# Calculated surface energy, work function and density of states near the Fermi level of films with (001) faces

This table collects calculated surface energy, work function and density of states near the Fermi level for 10 films with (001) faces, obtained with PBE in VASP.

```
crystal       crystal structure    film  surface energy (J/m²)  work function (eV)  DOS within 0.2 eV of the Fermi level (states/eV per atom)
Ga(001)                    Cmce   7.0 Å                  0.457                 4.1                                                        0.4
Ni2Ge(001)                 Pnma  14.6 Å                  1.543                 4.5                                                        0.5
TiNiSi(001)                Pnma  10.5 Å                  2.604                 3.9                                                        0.8
HfMoSi(001)                Pnma   4.1 Å                  2.436                 4.3                                                        0.9
NiBi2(001)                 C2/m  16.4 Å                  0.250                 4.0                                                        0.5
NbV2Si6(001)               C222   6.5 Å                  2.192                 4.2                                                        1.0
AlPt(001)                 P2_13   4.9 Å                  1.353                 4.7                                                        0.4
NbW(001)                 P2_1/m  21.2 Å                  2.740                 3.7                                                        0.8
FeCo(001)                  Imma  12.1 Å                  2.240                 4.8                                                        0.8
ZrTe(001)                  Pnma   3.5 Å                  1.042                 4.0                                                        1.5
```

Across the table, knowing the work function of a crystal says little about its density of states near the Fermi level. The work function ranges from 3.7 eV for NbW(001) to 4.8 eV for FeCo(001).